Table: Poisson's ratio, elastic constant C44, volume per atom and shear modulus for crystals with the Heusler structure

We ran LDA calculations in SIESTA on 11 crystals with the Heusler structure and collected their Poisson's ratio, elastic constant C44, volume per atom and shear modulus in the table below.

| crystal | Poisson's ratio | C44 (GPa) | volume per atom (Å³) | shear modulus (GPa) |
|---|---|---|---|---|
| LiGa2Ir | 0.3760 | 91 | 13.424 | 39 |
| LiGa2Rh | 0.3574 | 90 | 13.165 | 41 |
| LiSc2Co | 0.3543 | 21 | 15.227 | 31 |
| LiGa2Ru | 0.3454 | 99 | 13.136 | 48 |
| TiAlCu2 | 0.3140 | 117 | 12.822 | 68 |
| Li2AgGe | 0.3134 | 63 | 13.922 | 28 |
| Ga2CoRu | 0.3090 | 107 | 12.266 | 96 |
| LiAlCu2 | 0.3026 | 100 | 11.732 | 53 |
| LiGa2Co | 0.2994 | 111 | 11.781 | 60 |
| CsNa2Sb | 0.2846 | 8 | 30.255 | 11 |
| Li2MgPb | 0.2413 | 46 | 18.485 | 23 |

Crystals with a larger volume per atom tend to have a lower shear modulus, though this is a tendency and not a strict rule. An exception to watch for is TiAlCu2. Its volume per atom of 12.822 Å³ is above the 11.732 Å³ of LiAlCu2, and still its shear modulus (68 GPa) is higher than that of LiAlCu2 (53 GPa).